Densities of states near the Fermi level of crystals that contain platinum

This table holds calculated densities of states near the Fermi level for 6 crystals that contain platinum. The method is vdW-DF-cx, the program VASP. The structures were relaxed beforehand with PBE. The formula alone fixes the mean atomic mass, so it is not a result of the calculations.

| crystal | structure | mean atomic mass (u) | DOS within 0.2 eV of the Fermi level (states/eV per atom) |
|---|---|---|---|
| TiTaPt2Si4 | P2/m | 91.4 | 0.421 |
| Cu3PtSn4 | P2/m | 107.6 | 0.360 |
| ZrPtGe2 | Pmn2_1 | 107.9 | 0.410 |
| PtRhPb4 | I422 | 187.8 | 0.567 |
| Pt3W4 | I4mm | 188.7 | 0.625 |
| Pt3W | I4/mmm | 192.3 | 0.719 |

In most cases, the crystals with the higher density of states near the Fermi level also have the higher mean atomic mass. TiTaPt2Si4 and Cu3PtSn4 run against this: TiTaPt2Si4 has the higher density of states near the Fermi level (0.421 states/eV per atom against 0.360 states/eV per atom), yet its mean atomic mass is lower (91.4 u against 107.6 u).